## Table of maximum zone-centre phonon frequency without LO shift, minimum optical phonon frequency and volume per atom for crystals that contain palladium

Here we give the maximum zone-centre phonon frequency without LO shift, minimum optical phonon frequency and volume per atom of 15 crystals that contain palladium. The values come from PBEsol calculations in Quantum ESPRESSO. The mean atomic mass needs no calculation. The formula fixes it.

```
crystal	structure	mean atomic mass (u)	max. phonon at Γ, no LO shift (cm⁻¹)	min. optical phonon at Γ (cm⁻¹)	volume per atom (Å³)
Rb2PdC2	P-3m1	60.3	1841.14	38.3	25.8
CaPd2P2	I4/mmm	63.0	453.84	79.9	16.3
LiTiAlPd	F-43m	47.1	444.10	213.6	14.1
NiPdSi2	Pmn2_1	55.3	435.95	109.5	13.2
PdSeS	Pca2_1	72.5	372.48	30.1	19.7
HfPdSi	Pnma	104.3	366.86	103.8	15.9
Cs2PdCl6	Fm-3m	65.0	337.87	49.9	29.2
Ni3Pd	P6_3/mmc	70.6	280.67	97.9	11.6
PdSe	P4_2/mmc	92.7	275.99	87.9	21.5
ZnAlPd	half-Heusler	66.3	254.81	183.6	16.8
K2PdSe2	Immm	68.5	235.78	64.4	26.3
BaPd2	cubic Laves	116.7	200.86	83.0	20.7
MnInAgPd	F-43m	96.0	178.64	109.0	16.3
AuPdSn	I4/mmm	140.7	170.54	54.3	18.5
PdTe2	Pa-3	120.5	170.32	52.9	23.9
```

Rb2PdC2 has the highest maximum zone-centre phonon frequency without LO shift in the table, 1841.14 cm⁻¹. PdTe2 has the lowest, 170.32 cm⁻¹. In most cases, a crystal with a higher maximum zone-centre phonon frequency without LO shift has a lower mean atomic mass. This is a tendency, not a law. K2PdSe2 and HfPdSi are a counterexample. With 366.86 cm⁻¹ against 235.78 cm⁻¹, HfPdSi has the higher maximum zone-centre phonon frequency without LO shift. But its mean atomic mass is higher: 104.3 u, against 68.5 u for K2PdSe2.